### Calculated maximum shift of a host atom and outward shift of the neighbours of point defects in crystals that contain iron

The following table gives the maximum shift of a host atom and outward shift of the neighbours of 8 point defects in crystals that contain iron, as calculated with MEAM in LAMMPS 22 Jul 2025.

\begin{tabular}{lrrrr}
\hline
crystal & crystal structure & defect & max. shift of a host atom (Å) & mean outward shift of neighbours (Å) \\
\hline
Fe6Co5Ni & Pmmm & Co vacancy (site 3 of 3), cell of 23 atoms & 0.143 & -0.128 \\
MnFeCoNi5 & P4/mmm & Co vacancy, cell of 31 atoms & 0.127 & -0.013 \\
Fe5Co3 & Im-3m & Co vacancy, cell of 31 atoms & 0.055 & -0.055 \\
FePd3 & Cu3Au type & Fe-on-Pd antisite, cell of 32 atoms & 0.036 & -0.014 \\
MnFeNi & I4mm & Mn vacancy, cell of 53 atoms & 0.034 & -0.011 \\
FeCo & Cmmm & Fe-on-Co antisite, cell of 32 atoms & 0.026 & 0.017 \\
FeCoNi & P3m1 & Ni-on-Fe antisite, +1.5\% biaxial strain in the (0001) plane, cell of 27 atoms & 0.018 & -0.009 \\
MnFeCo3Ni3 & R-3m & Fe-on-Co antisite, cell of 32 atoms & 0.017 & 0.014 \\
\hline
\end{tabular}

In most cases, a larger maximum shift of a host atom was accompanied by a smaller outward shift of the neighbours. This did not hold for the Co vacancy in MnFeCoNi5 and the Co vacancy in Fe5Co3. The maximum shift of a host atom of the Co vacancy in MnFeCoNi5, 0.127 Å, exceeded that of the Co vacancy in Fe5Co3, 0.055 Å, but the outward shift of the neighbours of the Co vacancy in MnFeCoNi5 was larger, at -0.013 Å against -0.055 Å. Of the crystals in the table, the Co vacancy in Fe6Co5Ni had the largest maximum shift of a host atom, at 0.143 Å, and the Fe-on-Co antisite in MnFeCo3Ni3 the smallest, at 0.017 Å.